The table lists the Poisson's ratio, volume per atom and band gap of 10 crystals with the zinc-blende structure, calculated with r2SCAN+D4 in VASP 6.6.1.

| crystal | Poisson's ratio | volume per atom (Å³) | band gap (eV) |
|---|---|---|---|
| GaBi | 0.275 | 31.63 | 0.000 |
| InP | 0.283 | 25.47 | 1.098 |
| GaP | 0.239 | 20.03 | 1.837 |
| AlP | 0.264 | 20.30 | 1.906 |
| ZnSe | 0.318 | 22.45 | 1.925 |
| BeSe | 0.216 | 17.07 | 3.107 |
| MgTe | 0.344 | 33.34 | 3.155 |
| MgSe | 0.345 | 25.94 | 3.383 |
| AlN | 0.242 | 10.33 | 3.942 |
| BN | 0.118 | 5.86 | 4.985 |

At 0.345, the Poisson's ratio of MgSe is the highest in the table. That of BN, at 0.118, is the lowest. Crystals with a higher Poisson's ratio tend to have a larger volume per atom, though not in every case.

Compared with GaBi, ZnSe has the higher Poisson's ratio (0.318 against 0.275) and still the smaller volume per atom (22.45 Å³ against 31.63 Å³). The Poisson's ratio follows no single direction along AlP 0.264, GaP 0.239, InP 0.283, where only one element changes down its group.